We calculated the mean nearest-neighbour distance, density and formation energy of 13 crystals of space group P3m1 with MACE-MPA-0, using MACE 0.3.16, and collected the results in this table. The mean atomic mass is taken from the formula rather than from the calculations.

```
crystal     mean nearest-neighbour distance (Å)  mean atomic mass (u)  density (g/cm³)  formation energy (eV/atom)
LiAlO2                                   1.7898                    16              2.6                      -2.622
HfTiRuN3                                 2.1085                    62              9.8                      -1.045
MgZn2CdS4                                2.4072                    49              3.7                      -0.904
ZnBe3Se2S2                               2.1827                    39              3.7                      -0.849
ZnCd2SeS2                                2.5162                    72              4.7                      -0.643
Al6AsP5                                  2.3831                    33              2.6                      -0.606
ZnPbS2                                   2.4837                    84              5.2                      -0.525
ZnPb2S3                                  2.5817                    96              5.4                      -0.462
Ga2InAsP2                                2.4482                    65              4.6                      -0.318
AlIn2As3                                 2.5690                    80              4.9                      -0.294
MnCoTeSe                                 2.5791                    80              7.1                      -0.165
AlGaBi2                                  2.7728                   129              6.5                       0.037
Ge3Sn7Pb2                                2.7332                   122              6.0                       0.098
```

The largest mean nearest-neighbour distance in the table belongs to AlGaBi2, at 2.7728 Å, and the smallest mean nearest-neighbour distance belongs to LiAlO2, at 1.7898 Å. There is a general tendency here: the mean nearest-neighbour distance is mostly larger where the mean atomic mass is higher. HfTiRuN3 and Al6AsP5 go against the trend. With 62 u against 33 u, HfTiRuN3 has the higher mean atomic mass, yet its mean nearest-neighbour distance of 2.1085 Å is smaller than the 2.3831 Å of Al6AsP5.